The table lists the density of states near the Fermi level and work function of 7 films that contain hafnium, as calculated with r2SCAN in VASP 6.6.1. The geometries used here were obtained from an earlier relaxation with LDA.

| crystal | crystal structure | film | DOS within 0.2 eV of the Fermi level (states/eV per atom) | work function (eV) |
|---|---|---|---|---|
| HfTiAg(001) | – | 12 Å, Hf at the surface | 0.98 | 4.141 |
| HfNbN2(11-20) | P-3m1 | 7.5 Å | 0.60 | 4.121 |
| ZrHf3N4(100) | Imm2 | 7.8 Å | 0.53 | 4.113 |
| Hf2CN(10-10) | P-3m1 | 10.9 Å | 0.45 | 3.479 |
| HfTiN2(110) | P4/mmm | 6.5 Å | 0.42 | 2.189 |
| HfTi5N6(100) | C2/m | 9.0 Å | 0.33 | 3.044 |
| ZrHf2C3(001) | Immm | 9.8 Å | 0.30 | 3.438 |

- At the top of the range in density of states near the Fermi level stands HfTiAg(001) with 0.98 states/eV per atom. At the bottom stands ZrHf2C3(001) with 0.30 states/eV per atom.
- Where the work function is larger, the density of states near the Fermi level is usually higher too.
- One exception is given by ZrHf2C3(001) and HfTiN2(110), with values of work function of 3.438 eV and 2.189 eV and values of density of states near the Fermi level of 0.30 states/eV per atom and 0.42 states/eV per atom. Here the crystal with the larger work function, ZrHf2C3(001), has the lower density of states near the Fermi level.
- The crystals HfTiAg(001) and HfNbN2(11-20) have nearly the same work function (4.141 eV and 4.121 eV) but clearly different values of density of states near the Fermi level (0.98 states/eV per atom and 0.60 states/eV per atom).